Using Elk and LDA, we determined the density of states near the Fermi level and Fermi velocity of 11 crystals of two elements. The table summarizes these results. The calculations were carried out on structures relaxed with PBE+D3(BJ).

```
crystal    structure  DOS within 0.2 eV of the Fermi level (states/eV per atom)  mean Fermi velocity (×10⁵ m/s)
TiS2       CdI2 type                                                      0.207                           3.566
BP           WC type                                                      0.297                          15.089
ZnSe       rock salt                                                      0.305                           5.176
TiSe2      CdI2 type                                                      0.329                           4.258
TiTe2      CdI2 type                                                      0.487                           4.529
InSe     zinc blende                                                      0.593                           4.818
GaSe     zinc blende                                                      0.754                           4.123
TiBr2      CdI2 type                                                      0.826                           2.444
RuSe2      CdI2 type                                                      1.243                           2.919
CuCl2       fluorite                                                      1.500                           1.814
ScCl            R-3m                                                      1.759                           0.910
```

The data showed a general tendency for the density of states near the Fermi level to be lower where the Fermi velocity was higher. The comparison of InSe with TiS2 ran counter to this: a Fermi velocity of 4.818 ×10⁵ m/s against 3.566 ×10⁵ m/s came with a density of states near the Fermi level of 0.593 states/eV per atom against 0.207 states/eV per atom, so the density of states near the Fermi level of InSe was higher. For the 4 crystals that contain titanium, the mean density of states near the Fermi level came to 0.462 states/eV per atom. For the remaining crystals it came to 0.922 states/eV per atom.